The table below lists volume per atom and density for 9 crystals with the hcp structure. All values were calculated at the RPBE+D4 level with VASP 6.6.1.

| crystal | volume per atom (Å³) | density (g/cm³) |
|---|---|---|
| Zr | 23.38 | 6.48 |
| Al | 15.66 | 2.86 |
| Mg | 23.25 | 1.74 |
| Sb | 25.31 | 7.99 |
| La | 37.33 | 6.18 |
| Ru | 13.48 | 12.45 |
| Ti | 17.33 | 4.59 |
| Pd | 14.97 | 11.80 |
| In | 26.28 | 7.25 |

The volume per atom and the density show no consistent trend with respect to each other here. For all crystals, the density is the mean atomic mass in u divided by the volume per atom in Å³, times 1.6605 to obtain g/cm³.

At the upper end of the density range is Ru with 12.45 g/cm³. At the lower end is Mg with 1.74 g/cm³. The volume per atom of Zr (23.38 Å³) is close to that of Mg (23.25 Å³), while their densities differ markedly: 6.48 g/cm³ against 1.74 g/cm³.